For 9 crystals that contain hafnium I calculated the density, degree of spin polarisation near the Fermi level and net spin moment per atom with PBE, using VASP 6.6.1, and collected the results below. With PBE, volumes typically come out slightly too large, and densities slightly too small as a result.

```
crystal               density (g/cm³)  degree of spin polarisation (%)  net moment per atom (μB)
Hf3VCN3 (Amm2)                 11.814                            11.39                       0.1
HfVO4 (I-4m2)                   6.451                            98.60                       0.2
Ca2HfRuO6 (C2/m)                6.104                            99.86                       0.2
HfV2O6 (C222)                   3.355                            96.96                       0.2
Hf2CrN3 (I4/mmm)               11.320                             6.99                       0.4
SrHfFe2O6 (R32)                 7.092                            67.14                       0.6
ZrHfCr2N4 (Cmmm)                8.289                            22.27                       0.7
HfV (CsCl type)                10.397                            28.54                       1.2
HfVSi (half-Heusler)            7.322                            15.67                       1.3
```

As a rule, though with exceptions, the degree of spin polarisation near the Fermi level is lower where the density is higher. This does not hold for HfV and HfVSi, though: the density of HfV is higher (10.397 g/cm³ compared with 7.322 g/cm³), yet its degree of spin polarisation near the Fermi level is higher than that of HfVSi (28.54 % compared with 15.67 %). The highest degree of spin polarisation near the Fermi level belongs to Ca2HfRuO6 (99.86 %), the lowest to Hf2CrN3 (6.99 %). Splitting the table: 4 crystals contain oxygen, and their mean degree of spin polarisation near the Fermi level is 90.64 %, against 16.97 % for the remaining ones.